Calculated values, PET-OMat-S in UPET 0.3.1: mean nearest-neighbour distance, density, maximum zone-centre phonon frequency without LO shift and minimum optical phonon frequency for 18 crystals that contain manganese, one row per crystal.

```
crystal,mean nearest-neighbour distance (Å),density (g/cm³),"max. phonon at Γ, no LO shift (cm⁻¹)",min. optical phonon at Γ (cm⁻¹)
Y2MnFeO6 (Fm-3m),2.0604,5.8,731.43,-312.94
Ca4Sc2Mn2O11 (P4/mmm),2.0654,3.8,879.25,-232.34
MnTeSe (P2_1/c),2.4740,7.6,318.24,-213.33
MnCuF4 (Cmmm),2.0126,4.3,403.06,-175.46
Mn3Cu3AsP2 (P-62m),2.3850,6.9,313.36,-94.17
Mn2BiSbO6 (Cm),2.0124,6.6,612.16,41.26
Ta3Mn3Sb2 (Pmm2),2.6102,11.7,270.25,52.54
HfMnZn (Ama2),2.5293,10.9,319.21,60.06
MnAlRu6 (P4/mmm),2.6382,10.5,286.96,80.25
Mn3GaFe3Bi (P-6m2),2.5459,9.3,253.90,83.54
Mn2Al6Cu3Re (C2/m),2.5808,6.6,335.52,87.95
MnW3 (R-3m),2.6970,16.6,234.09,88.32
MnCoNi2 (C2/m),2.4796,8.5,276.01,117.16
MnCo2RuSn2 (P-3m1),2.6173,9.6,220.96,126.96
MnCuSb (half-Heusler),2.6437,7.0,187.60,132.73
MnCu5 (Cmmm),2.5611,8.5,246.83,144.98
MnGa (P4/mmm),2.6424,7.7,254.26,185.44
Mn2FeCo (F-43m),2.4474,8.3,252.69,215.57
```

- The minimum optical phonon frequency of Mn2FeCo, 215.57 cm⁻¹, is the highest minimum optical phonon frequency here, while that of Y2MnFeO6, -312.94 cm⁻¹, is the lowest minimum optical phonon frequency.
- Crystals with a higher minimum optical phonon frequency mostly have a lower maximum zone-centre phonon frequency without LO shift, though not in every case.
- One exception is Mn2Al6Cu3Re: its minimum optical phonon frequency is higher than that of Ta3Mn3Sb2 (87.95 cm⁻¹ against 52.54 cm⁻¹), yet its maximum zone-centre phonon frequency without LO shift is higher (335.52 cm⁻¹ against 270.25 cm⁻¹).
- The same kind of break shows up for MnGa and MnW3. With 185.44 cm⁻¹, MnGa has a higher minimum optical phonon frequency than MnW3 with 88.32 cm⁻¹, but MnGa ends up with the higher maximum zone-centre phonon frequency without LO shift, 254.26 cm⁻¹ versus 234.09 cm⁻¹.

Reading the phonon table, keep in mind that I give imaginary frequencies with a minus sign. Each of these means the structure is not stable in the form I computed.